### Crystals that contain sulfur and their effective electron mass and minimum direct gap

The effective electron mass and minimum direct gap were calculated for 7 crystals that contain sulfur. The method is WC. The program is FLEUR MaX-R8.1. Before these calculations, the structures were relaxed with PBE. Note on the mean atomic mass: it is taken from the formula. It was not calculated.

| crystal | mean atomic mass (u) | electron mass (mₑ) | minimum direct gap (eV) |
|---|---|---|---|
| Ga2CS (R3m) | 46 | 0.32 | 1.1 |
| Zn4HgS5 (R3m) | 62 | 0.12 | 0.7 |
| ZrCuAgS3 (Cmcm) | 60 | 0.37 | 0.5 |
| GePb2SeS2 (P3m1) | 105 | 0.21 | 0.4 |
| FeS2 (Pnnm) | 40 | 1.46 | 1.2 |
| Zn2SeS (P-4m2) | 60 | 0.12 | 1.3 |
| CaS (rock salt) | 36 | 0.42 | 3.1 |

Crystals with a higher mean atomic mass mostly have a smaller effective electron mass. Compare GePb2SeS2 and Zn2SeS. GePb2SeS2 has a higher mean atomic mass, 105 u against 60 u. Yet its effective electron mass is larger, 0.21 mₑ against 0.12 mₑ.